Calculated defect formation energy, maximum shift of a host atom and outward shift of the neighbours, silicon vacancies

I computed defect formation energy, maximum shift of a host atom and outward shift of the neighbours for 8 silicon vacancies with r2SCAN, using VASP 6.6.1. The results are in the table.

| crystal | crystal structure | defect | defect formation energy (eV) | max. shift of a host atom (Å) | mean outward shift of neighbours (Å) |
|---|---|---|---|---|---|
| Si5C | P-6m2 | Si vacancy (site 1 of 5), cell of 35 atoms | 1.7 | 0.8 | 0.45 |
| HfTaSi2 | P4/mmm | Si vacancy (next to 4 Hf and 2 Ta), cell of 31 atoms | 1.8 | 0.1 | 0.05 |
| TiSi | Cmmm | Si vacancy, cell of 31 atoms | 0.9 | 0.1 | -0.01 |
| Ti4Si3Ge | Fmmm | Si vacancy (next to 2 Ge, 2 Si and 8 Ti), cell of 31 atoms | 1.9 | 0.1 | -0.02 |
| Si15Ge | Amm2 | Si vacancy (site 7 of 8), cell of 31 atoms | 3.8 | 0.1 | -0.09 |
| Si4Ge5Sn | Imm2 | Si vacancy (site 3 of 4), cell of 29 atoms | 3.1 | 0.2 | -0.17 |
| HfTiSi2O8 | P3 | Si vacancy (site 2 of 2), cell of 35 atoms | 14.4 | 1.9 | -0.44 |
| Si5Sn3 | P3m1 | Si vacancy (site 4 of 5), cell of 31 atoms | -0.1 | 2.0 | -0.49 |

The Si vacancy in HfTiSi2O8 has the highest defect formation energy in the table, 14.4 eV. The Si vacancy in Si5Sn3 has the lowest, -0.1 eV. Sorting by defect formation energy gives no clear order in the outward shift of the neighbours.

I treat the defects as neutral and take the pure elements as the source and sink of atoms.